## Elastic constant C12, transverse speed of sound and Poisson's ratio for a set of crystals that contain chromium

The table below gives the elastic constant C12, transverse speed of sound and Poisson's ratio of 15 crystals that contain chromium. All values were calculated with MACE-MPA-0 in MACE.

| crystal | structure | C12 (GPa) | transverse speed of sound (km/s) | Poisson's ratio |
|---|---|---|---|---|
| CrWMoN3 | P3m1 | 293 | 3.9 | 0.3086 |
| CrMo2N3 | R-3 | 261 | 4.8 | 0.2934 |
| Ti3CrW2N6 | P-6 | 256 | 2.7 | 0.3893 |
| Hf2Ti3CrN6 | P-6 | 201 | 3.3 | 0.3189 |
| HfVCrN3 | I4mm | 198 | 3.2 | 0.3189 |
| ZrCrSiN3 | P3m1 | 182 | 3.7 | 0.3111 |
| ZrHfCrN3 | I4mm | 177 | 3.3 | 0.3158 |
| Zr2CrN3 | I4/mmm | 169 | 4.0 | 0.3002 |
| Cr3AlN | Pm-3m | 142 | 3.5 | 0.3524 |
| TiCrN2 | P6_3/mmc | 126 | 4.2 | 0.3022 |
| Cr2Fe2C | P4/mmm | 113 | 3.9 | 0.2608 |
| CaLu2CrO6 | R-3 | 106 | 2.8 | 0.2988 |
| Zr3HfCr2N6 | P-3m1 | 85 | 3.7 | 0.2733 |
| CrFeNiCu | P4mm | 83 | 2.8 | 0.3244 |
| SrCrO4 | I4_1/amd | 17 | 2.1 | 0.3744 |

There is a tendency for the transverse speed of sound to be lower when the Poisson's ratio is higher. The tendency does not hold for Cr3AlN and CaLu2CrO6. With 0.3524 against 0.2988, Cr3AlN has the higher Poisson's ratio, but with 3.5 km/s against 2.8 km/s, its transverse speed of sound is higher. Likewise, TiCrN2 does not follow the tendency when set beside Zr3HfCr2N6. Although TiCrN2 has a higher Poisson's ratio than Zr3HfCr2N6 (0.3022 and 0.2733), its transverse speed of sound is higher, at 4.2 km/s against 3.7 km/s for Zr3HfCr2N6. The highest Poisson's ratio in the table belongs to Ti3CrW2N6, at 0.3893. The lowest belongs to Cr2Fe2C, at 0.2608.